We calculated the Fermi velocities of 6 crystals with the rock-salt structure with r2SCAN+SOC, using VASP. The results are summarized in the table. The crystal structures had been relaxed with r2SCAN before these calculations. Mean atomic masses are derived from the formulas and are not outputs of the calculations.

| crystal | mean Fermi velocity (×10⁵ m/s) | mean atomic mass (u) |
|---|---|---|
| TaN | 10.1 | 97 |
| YS | 9.0 | 60 |
| NbN | 8.9 | 53 |
| YO | 8.6 | 52 |
| YSe | 8.6 | 84 |
| YTe | 8.0 | 108 |

- No clear trend links the Fermi velocity to the mean atomic mass in the data shown.
- Of all entries, YTe shows the lowest Fermi velocity, 8.0 ×10⁵ m/s, while TaN shows the highest, 10.1 ×10⁵ m/s.
- Consider YO 8.6 ×10⁵ m/s, YS 9.0 ×10⁵ m/s, YSe 8.6 ×10⁵ m/s, YTe 8.0 ×10⁵ m/s. A single element moves down its group, yet the Fermi velocity does not change in one direction only.